## Data brief: distance to the site's neighbours and substitution energy of phosphorus-doped crystals

This brief records the distance to the site's neighbours and substitution energy calculated for 8 phosphorus-doped crystals. All values came from PBEsol calculations run in VASP.

```
crystal     crystal structure                     defect  mean distance to neighbours (Å)  substitution energy (eV)
AlGa5N6                  P3m1  P-doped, cell of 48 atoms                           2.1776                       2.8
NbMo2CN2                P-6m2  P-doped, cell of 24 atoms                           2.2972                       1.0
Ti2C                 I4_1/amd  P-doped, cell of 24 atoms                           2.3074                       0.7
ScTaN2               P6_3/mmc  P-doped, cell of 32 atoms                           2.3470                       4.0
Cs6ZnSnS6                  Cm  P-doped, cell of 28 atoms                           2.4487                       2.5
HfNbC2                  P-6m2  P-doped, cell of 36 atoms                           2.4544                       0.4
ZnCd4Se2S3                R3m  P-doped, cell of 30 atoms                           2.4739                       2.3
Cs3AlO3                P2_1/c  P-doped, cell of 28 atoms                           2.4805                       5.1
```

Of all entries, P-doped Cs3AlO3 gave the largest distance to the site's neighbours (2.4805 Å) and P-doped AlGa5N6 the smallest (2.1776 Å). The substitution energy and the distance to the site's neighbours showed no evident connection across these crystals. For the 3 entries that contain nitrogen, the mean distance to the site's neighbours came to 2.2739 Å. For the others it came to 2.4330 Å. All defects were treated as neutral. Defect energies were computed for atoms exchanged with the pure elements.